Films that contain silver and their calculated mean nearest-neighbour distance, surface energy and minimum direct gap

Calculations with PBE in VASP yielded the mean nearest-neighbour distance, surface energy and minimum direct gap of 8 films that contain silver, which are listed below.

| crystal | crystal structure | film | mean nearest-neighbour distance (Å) | surface energy (J/m²) | minimum direct gap (eV) |
|---|---|---|---|---|---|
| Li2AgSb(100) | Cmcm | 4.0 Å | 2.661 | 0.418 | 0.28 |
| Ag2O(111) | Pn-3m | 11.1 Å | 2.082 | 0.479 | 0.36 |
| ZnAg2SnO4(010) | C2/m | 6.4 Å | 2.034 | 0.746 | 0.46 |
| KAg3Se2(100) | C2/m | 7.5 Å | 2.762 | 0.341 | 0.55 |
| Ag2Te(010) | P2_1/c | 6.8 Å | 2.759 | 0.150 | 0.80 |
| Ag2BrCl(11-20) | R-3m | 8.1 Å | 2.650 | 0.225 | 1.15 |
| AgInTe2(11-20) | R3m | 4.7 Å | 2.742 | 0.136 | 1.48 |
| LiAgF2(100) | Pmn2_1 | 6.3 Å | 1.915 | 0.266 | 1.94 |

Of all entries, ZnAg2SnO4(010) shows the highest surface energy, 0.746 J/m², and AgInTe2(11-20) the lowest, 0.136 J/m². The data indicate an inverse tendency: where the minimum direct gap is larger, the surface energy is mostly lower. One departure from the trend involves ZnAg2SnO4(010) and Li2AgSb(100): ZnAg2SnO4(010) has the larger minimum direct gap of the two (0.46 eV versus 0.28 eV) but the higher surface energy (0.746 J/m² versus 0.418 J/m²). Another departure concerns LiAgF2(100), whose minimum direct gap of 1.94 eV exceeds the 0.80 eV of Ag2Te(010), while its surface energy of 0.266 J/m² is higher than the 0.150 J/m² obtained for Ag2Te(010).